# Formation energy and maximum zone-centre phonon frequency without LO shift of crystals that contain mercury

Each row of the table is one of 12 crystals that contain mercury. The columns give the formation energy and maximum zone-centre phonon frequency without LO shift. These are results of r2SCAN calculations in the unnamed plane-wave code.

```
crystal             formation energy (eV/atom)  max. phonon at Γ, no LO shift (cm⁻¹)
MgCd2HgS4 (I-42m)                      −0.8834                                 344.5
Zn3HgTe2Se2 (P3m1)                     −0.5245                                 219.7
Na4HgSb2 (R-3m)                        −0.4782                                 188.7
CdHgTeS (P-4m2)                        −0.4182                                 245.8
CdHg2SeS2 (Cmc2_1)                     −0.4155                                 278.1
Cu2HgSnS4 (I-42m)                      −0.4055                                 343.4
Cd2Hg2Te3Se (P3m1)                     −0.3798                                 164.4
ZnHg2Te3 (Imm2)                        −0.3133                                 170.5
ZnHg3Te4 (P-43m)                       −0.2812                                 160.3
HgSe (wurtzite)                        −0.2506                                 174.3
HgS (wurtzite)                         −0.2271                                 282.2
LiHgSi12 (P6/mmm)                       0.5355                                 584.0
```

No crystal in the table has a formation energy above that of LiHgSi12, which is 0.5355 eV/atom. No crystal has one below that of MgCd2HgS4, which is −0.8834 eV/atom. The formation energy does not tell us much about the maximum zone-centre phonon frequency without LO shift here. Group the crystals by whether they contain cadmium. There are 4 that do, with a mean formation energy of −0.5242 eV/atom. The others have a mean formation energy of −0.2431 eV/atom.